## Elastic constant C12 and Young's modulus across crystals of space group Fm-3m

The table below lists elastic constant C12 and Young's modulus for 15 crystals of space group Fm-3m. All values were calculated with MACE-MPA-0 in MACE.

\begin{tabular}{lrr}
\hline
crystal & C12 (GPa) & Young's modulus (GPa) \\
\hline
TaNbCo6 & 187 & 292 \\
La2AlFeO6 & 104 & 243 \\
Ba2TaAlO6 & 120 & 235 \\
BaCaZr2O6 & 81 & 214 \\
SrCaNb2O6 & 94 & 189 \\
Sr2MgReO6 & 82 & 172 \\
NaZr2BiO6 & 89 & 165 \\
Ca2GaOsO6 & 117 & 164 \\
Ba2MgTeO6 & 77 & 157 \\
ZrZnF6 & 37 & 78 \\
Mg7Ti & 38 & 47 \\
Li3In & 19 & 39 \\
NaCd3 & 27 & 25 \\
BaSr3 & 11 & 12 \\
Rb2TeBr6 & 7 & 11 \\
\hline
\end{tabular}

TaNbCo6 comes out with the highest elastic constant C12, 187 GPa. At the other end is Rb2TeBr6, with 7 GPa. Crystals with a higher elastic constant C12 mostly have a higher Young's modulus as well. It is a tendency, not a strict rule. Compare Ca2GaOsO6 with BaCaZr2O6. Ca2GaOsO6 has the higher elastic constant C12 of the two, 117 GPa against 81 GPa. Its Young's modulus is still lower, 164 GPa against 214 GPa. The mean elastic constant C12 is 96 GPa for the 8 crystals that contain oxygen. It is 47 GPa for all others.